# Table of volume per atom and density for crystals of space group Cmmm

The following table holds calculated values. It gives the volume per atom and density for 14 crystals of space group Cmmm. The calculations used PET-MAD-S 1.6 in UPET. The mean atomic mass is not a result of the calculations. It follows from the formula of each crystal.

| crystal | volume per atom (Å³) | density (g/cm³) | mean atomic mass (u) |
|---|---|---|---|
| Si3GeO8 | 8.2 | 4.83 | 23.74 |
| Ti4C3 | 11.6 | 4.64 | 32.50 |
| TiNbAl6 | 15.7 | 4.01 | 37.83 |
| Zr2TiNbN4 | 11.2 | 7.01 | 47.41 |
| LiLa4CuO8 | 12.9 | 6.95 | 53.87 |
| La2YTaO7 | 14.7 | 6.79 | 59.97 |
| TiTaSi2 | 15.2 | 7.81 | 71.25 |
| Hf3TiN4 | 11.2 | 11.90 | 79.92 |
| WSiGe | 14.2 | 11.09 | 94.85 |
| Ba2I2O | 34.8 | 5.20 | 108.89 |
| Ga3Pt5 | 14.9 | 16.50 | 148.07 |
| Pb4Te3S | 31.1 | 8.30 | 155.46 |
| HfTa3 | 19.0 | 15.76 | 180.33 |
| Ta3W | 17.5 | 17.25 | 181.67 |

Crystals with a higher mean atomic mass mostly have a larger volume per atom as well. Compare Hf3TiN4 with TiNbAl6. The mean atomic mass is higher for Hf3TiN4 (79.92 u against 37.83 u). The volume per atom is smaller for Hf3TiN4 (11.2 Å³ against 15.7 Å³). This runs against the tendency.